### Computed density and mean nearest-neighbour distance of crystals of space group C2 that contain selenium

Below are density and mean nearest-neighbour distance of 10 crystals of space group C2 that contain selenium, calculated with PET-OMat-S+D3(BJ) using UPET. Unlike the other columns, the mean atomic mass needs no calculation beyond the formula.

| crystal | mean atomic mass (u) | density (g/cm³) | mean nearest-neighbour distance (Å) |
|---|---|---|---|
| Te2Se | 111.39 | 6.339 | 2.6968 |
| ZnIn4CdSe8 | 90.63 | 5.452 | 2.5694 |
| TeSe11 | 83.02 | 5.356 | 2.4551 |
| Ga2Cu2Se3S | 66.94 | 5.340 | 2.3255 |
| ZrHfSn2Se8 | 94.91 | 5.288 | 2.5421 |
| ZnGa4CdSe8 | 77.75 | 5.236 | 2.4497 |
| AlGa3Cd2Se8 | 78.05 | 5.084 | 2.4571 |
| Ga2Cu2SeS3 | 55.21 | 4.785 | 2.2945 |
| ZnAl4CdSe8 | 65.53 | 4.456 | 2.4245 |
| SeS2 | 47.70 | 3.344 | 2.1294 |

As a rule, the entries with a larger mean nearest-neighbour distance are also those with a higher mean atomic mass. Compare ZnIn4CdSe8 with ZrHfSn2Se8. ZnIn4CdSe8 has the larger mean nearest-neighbour distance, 2.5694 Å against 2.5421 Å, and still its mean atomic mass of 90.63 u is lower than the 94.91 u of ZrHfSn2Se8.